**Distance to the site's neighbours and maximum gap near the Fermi level of point defects in crystals that contain oxygen**

Below are 13 point defects in crystals that contain oxygen. For each one the table gives the distance to the site's neighbours and maximum gap near the Fermi level, as calculated with PBE in VASP.

| crystal | crystal structure | defect | mean distance to neighbours (Å) | max. gap near the Fermi level (eV) |
|---|---|---|---|---|
| ZrHfSi2O8 | I-4 | Ge-doped, cell of 24 atoms | 1.777 | 4.21 |
| Li4GeS3O | Cmc2_1 | Al-doped, cell of 36 atoms | 1.779 | 1.87 |
| W3MoO12 | Pmm2 | Nb-doped, cell of 32 atoms | 1.940 | 0.66 |
| TaNbO5 | P2/m | N-doped, cell of 28 atoms | 1.943 | 0.89 |
| AlFe2BiO6 | R3 | Ti-doped, cell of 40 atoms | 1.999 | 0.47 |
| Ba2HfTiO6 | P4/mmm | V-doped, cell of 40 atoms | 2.004 | 1.44 |
| TiO2 | Pnma | Sn-doped, cell of 24 atoms | 2.014 | 2.84 |
| MgZn2O3 | P3m1 | 8.33% N | 2.019 | 0.98 |
| La2AlGaO6 | R-3 | Ge-doped, cell of 40 atoms | 2.075 | 2.85 |
| LaYAl2O6 | R32 | Sn-doped, cell of 40 atoms | 2.165 | 3.03 |
| MgO | zinc blende | In-doped, cell of 32 atoms | 2.169 | 2.74 |
| LaCuSO | Cmme | 12.5% Mg, +0.5% biaxial strain in the (110) plane | 2.434 | 1.81 |
| LiGdSO | P4/nmm | 25% Zn, −0.5% biaxial strain in the (001) plane | 2.584 | 2.78 |

There is no obvious link between distance to the site's neighbours and maximum gap near the Fermi level among these crystals. Of all entries, LiGdSO with 25% Zn has the largest distance to the site's neighbours at 2.584 Å, and Ge-doped ZrHfSi2O8 has the smallest distance to the site's neighbours at 1.777 Å.